Below, mean nearest-neighbour distance and Poisson's ratio for 8 crystals of two elements. All of it was calculated in the chgnet package at the CHGNet 0.3.0 level.

| crystal | mean nearest-neighbour distance (Å) | Poisson's ratio |
|---|---|---|
| GeO2 (P4_12_12) | 1.76 | 0.11 |
| SiO2 (P6_222) | 1.62 | 0.38 |
| CoSi2 (fluorite) | 2.32 | 0.43 |
| Cd3Pd (Cu3Au type) | 3.01 | 0.44 |
| NbRh3 (Cu3Au type) | 2.76 | 0.40 |
| NbIr3 (Cu3Au type) | 2.78 | 0.42 |
| Be5Pt (F-43m) | 2.23 | 0.36 |
| NbCo3 (Cu3Au type) | 2.58 | 0.37 |

Crystals with a larger mean nearest-neighbour distance tend to have a higher Poisson's ratio as well, though not in every case. NbRh3 breaks this: its mean nearest-neighbour distance is larger than that of CoSi2, 2.76 Å against 2.32 Å, yet its Poisson's ratio is lower, 0.40 against 0.43.